Calculated distance to the site's neighbours and change in volume per atom for point defects in crystals that contain silicon

The table lists distance to the site's neighbours and change in volume per atom for 10 point defects in crystals that contain silicon, all calculated at the PBE level with GPAW.

| crystal | crystal structure | defect | mean distance to neighbours (Å) | change in volume (%) |
|---|---|---|---|---|
| Si | diamond | As-doped, cell of 54 atoms | 2.45 | 0.029 |
| SiGe4 | R-3m | Ga-doped, cell of 30 atoms | 2.47 | 0.035 |
| Si3Ge | Fmm2 | 16.7% P | 2.38 | −1.359 |
| Si11Ge | P3m1 | Mg-doped, cell of 48 atoms | 2.57 | 1.062 |
| Ta5Si3 | I4/mcm | 8.33% Ge | 2.63 | 0.413 |
| SiGe | P-6m2 | B-doped, cell of 32 atoms | 2.13 | −2.917 |
| TiSi2 | Cmcm | 25% Ge | 2.63 | 3.534 |
| Si2Ge13Sn | P3m1 | 7.69% In | 2.68 | 2.574 |
| Si3Ge2C3 | Cmm2 | 16.7% P | 1.99 | −0.784 |
| CoNi3Si8 | Pm-3m | Bi-doped, cell of 24 atoms | 2.52 | 6.050 |

The distance to the site's neighbours ranges from 1.99 Å for Si3Ge2C3 with 16.7% P to 2.68 Å for Si2Ge13Sn with 7.69% In. A larger change in volume per atom tends to come with a larger distance to the site's neighbours in this set. Bi-doped CoNi3Si8 and Ta5Si3 with 8.33% Ge go against this: Bi-doped CoNi3Si8 has the larger change in volume per atom (6.050 % against 0.413 %), yet its distance to the site's neighbours is smaller, 2.52 Å against 2.63 Å.